Calculated band gap, ionisation energy and electron affinity of films that contain oxygen

For 9 films that contain oxygen, the band gap, ionisation energy and electron affinity were calculated with PBE using SIESTA. The results are given below. The geometries used here had been relaxed with LDA.

| crystal | crystal structure | film | band gap (eV) | ionisation energy (eV) | electron affinity (eV) |
|---|---|---|---|---|---|
| SiO2(110) | I-4 | 6.2 Å | 3.62 | 7.965 | 4.347 |
| ScZnAlO4(11-20) | R3m | 8.0 Å | 3.36 | 5.665 | 2.303 |
| LaYO3(11-20) | P-3m1 | 3.8 Å | 3.26 | 4.087 | 0.830 |
| ZrO2(010) | P2_1/c | 5.2 Å | 2.49 | 3.508 | 1.020 |
| CdSnO3(0001) | R-3 | 14.8 Å | 1.63 | 6.169 | 4.541 |
| ScInCdO4(11-20) | R3m | 5.1 Å | 1.51 | 5.060 | 3.554 |
| SnSiO4(010) | Cmmm | 9.6 Å | 1.48 | 6.897 | 5.418 |
| GaAgO2(11-20) | P3m1 | 4.6 Å | 1.15 | 5.957 | 4.804 |
| SiPbO4(100) | Pmn2_1 | 6.0 Å | 0.36 | 7.377 | 7.016 |

Where the band gap is larger, the electron affinity is usually smaller. The tendency does not hold for SiO2(110) and ZrO2(010). The band gap of SiO2(110) is larger, 3.62 eV against 2.49 eV, but its electron affinity, 4.347 eV, is larger than that of ZrO2(010), 1.020 eV. SiO2(110) shows the largest band gap, 3.62 eV, while SiPbO4(100) shows the smallest band gap, 0.36 eV.